Results for crystals of four elements: net spin moment per atom and band gap

Calculations with r2SCAN+rVV10 in the unnamed plane-wave code provided the net spin moment per atom and band gap of the 7 crystals of four elements collected in the following table. Prior to these calculations, the structures were relaxed with PBE. Unlike the other quantities, the mean atomic mass is determined by the formula alone and was not calculated.

```
crystal,mean atomic mass (u),net moment per atom (μB),band gap (eV)
MnCrAlSb (P2_1),64,1.26,0.00
SrZrFe2O6 (P4/mmm),39,0.74,0.00
ZrCo2WO8 (Amm2),43,0.67,1.02
HfCo2WO8 (Amm2),51,0.67,1.03
TiCo2SnO6 (R3),38,0.60,1.13
VMnB2S6 (R-3),32,0.60,0.00
Sr2NiWO6 (I4/m),51,0.20,2.28
```

On average, the band gap is 1.44 eV for the 3 crystals that contain tungsten and 0.28 eV for the others. A larger band gap is, for the most part, accompanied by a smaller net spin moment per atom. A counterexample is provided by ZrCo2WO8 and VMnB2S6. With a band gap of 1.02 eV, ZrCo2WO8 exceeds the 0.00 eV of VMnB2S6 in this respect, yet its net spin moment per atom is larger: 0.67 μB, as opposed to 0.60 μB for VMnB2S6.